The values in the table are not measured but calculated: density and volume per atom for 8 crystals that contain bismuth, obtained with SevenNet-l3i5+D3(BJ) in SevenNet. Keep in mind that the mean atomic mass needs no calculation of this kind, since the formula alone fixes it.

| crystal | structure | mean atomic mass (u) | density (g/cm³) | volume per atom (Å³) |
|---|---|---|---|---|
| ScBiO4 | I-4 | 52.99 | 3.1 | 28.34 |
| Y2NbBiO7 | Imma | 53.79 | 6.4 | 14.03 |
| AlGaBi2O6 | R3 | 61.07 | 8.8 | 11.54 |
| AgBiCl4 | C2/m | 76.44 | 4.6 | 27.39 |
| BiSb5Te7Se2 | Cm | 124.59 | 6.7 | 30.66 |
| Bi2Sb2Te5Se | Cm | 137.85 | 7.2 | 31.78 |
| MnBi2Te4 | R-3m | 140.47 | 7.8 | 29.83 |
| Bi5SbTe5Se4 | Cm | 141.37 | 7.6 | 30.90 |

On the whole, a larger volume per atom goes with a higher mean atomic mass in this table. A case that runs against it is ScBiO4, whose volume per atom of 28.34 Å³ exceeds the 11.54 Å³ of AlGaBi2O6, while its mean atomic mass of 52.99 u is lower than the value for AlGaBi2O6, 61.07 u.

In this set, no crystal has a volume per atom above that of Bi2Sb2Te5Se (31.78 Å³), and none has one below that of AlGaBi2O6 (11.54 Å³). A mean volume per atom of 17.97 Å³ is found for the 3 crystals that contain oxygen, and one of 30.11 Å³ for the rest.